The band gaps of crystals of two elements

Using GPAW 26.7.0 and SCAN, we obtained the band gaps of 6 crystals of two elements, listed in the table that follows. Before the calculations reported here, each structure was relaxed with rVV10. We include the mean atomic mass for reference. It is obtained from the formula, not computed.

```
crystal  structure  mean atomic mass (u)  band gap (eV)
AlN          P-6m2                    20          2.424
SnO         Pmn2_1                    67          1.722
MoSe2    CdI2 type                    85          0.000
MoSe2     P6_3/mmc                    85          0.967
MoSe2          R3m                    85          0.969
MoSe2         Pa-3                    85          0.000
```

The band gap and the mean atomic mass largely run against each other here: a larger band gap usually comes with a lower mean atomic mass.